## Computed band gaps in crystals of space group P1

For 10 crystals of space group P1 I calculated the band gaps with PBEsol, using VASP 6.6.1. The results are in the table. I took the mean atomic mass directly from the formula, as it did not come out of the calculations.

```
crystal	mean atomic mass (u)	band gap (eV)
Si3Ge	39.22	0.21
Zn5Ru4Sn7	97.63	0.00
CuMo7S16	52.01	0.00
Hf8Si13	85.38	0.00
Ga3As2P	65.00	0.17
CdSe2	90.12	0.00
InGeCl5	52.10	2.36
MgBH5	5.74	3.53
K8MgZn7F24	31.27	4.95
LaAgS2	77.72	0.00
```

Crystals with a higher mean atomic mass mostly had a smaller band gap. Ga3As2P and CuMo7S16 did not fit this. The mean atomic mass of Ga3As2P was higher (65.00 u against 52.01 u), but its band gap was larger, 0.17 eV against 0.00 eV. CuMo7S16 and InGeCl5 had nearly the same mean atomic mass (52.01 u and 52.10 u) but clearly different band gap: 0.00 eV against 2.36 eV.